# A table of maximum atomic spin moments for crystals of three elements

For 6 crystals of three elements I computed the maximum atomic spin moments with HSEsol in VASP. The table gives the results. The geometries used here had been relaxed with LDA in advance. The mean atomic mass is not a calculated result but follows from the formula.

| crystal | mean atomic mass (u) | max. spin moment of an atom (μB) |
|---|---|---|
| LiCrO2 (C2/m) | 22.73 | 2.81 |
| NaCrO2 (C2/m) | 26.75 | 2.84 |
| VOF (R-3) | 28.65 | 1.88 |
| Fe3RhN (Pm-3m) | 56.89 | 2.98 |
| CrAuO2 (C2/m) | 70.24 | 2.84 |
| MnHg2Te3 (Cm) | 139.82 | 4.38 |

- Crystals with a larger maximum atomic spin moment mostly have a higher mean atomic mass as well.
- LiCrO2 and VOF go against this. LiCrO2 has the larger maximum atomic spin moment of the two (2.81 μB against 1.88 μB), but its mean atomic mass of 22.73 u is lower than the 28.65 u of VOF.
- LiCrO2 and CrAuO2 are almost equal in maximum atomic spin moment, at 2.81 μB and 2.84 μB. Their mean atomic masses, 22.73 u and 70.24 u, are clearly apart.
- At the top of the range in maximum atomic spin moment is MnHg2Te3 with 4.38 μB, at the bottom VOF with 1.88 μB.